Each row holds one of 9 crystals of three elements. The columns give density, volume per atom and formation energy. The values come from calculations with SevenNet-0 in SevenNet.

```
crystal,structure,density (g/cm³),volume per atom (Å³),formation energy (eV/atom)
Ga2InN3,C2/m,7.33,11.19,0.066
GaFe6Sn,P4/mmm,8.34,13.03,-0.102
TaW2N3,P-62c,15.25,10.72,-0.434
CoNiSi4,C2/m,4.86,13.10,-0.438
Ti3Al5Co4,Pm,5.26,13.53,-0.474
InH2F,P4/mmm,3.65,15.46,-0.576
LiSc2Ir,Heusler,6.84,17.55,-0.675
MgMnS2,Cm,3.34,17.82,-0.877
HfPbO3,P4mm,9.90,14.55,-2.605
```

The table shows a tendency. As the volume per atom grows, the formation energy mostly falls. The tendency fails for LiSc2Ir and HfPbO3. The volume per atom is 17.55 Å³ for LiSc2Ir and 14.55 Å³ for HfPbO3. The formation energy is −0.675 eV/atom for LiSc2Ir and −2.605 eV/atom for HfPbO3, so that of LiSc2Ir is higher. At 17.82 Å³, MgMnS2 has the largest volume per atom in the table. At the other end stands TaW2N3, with 10.72 Å³.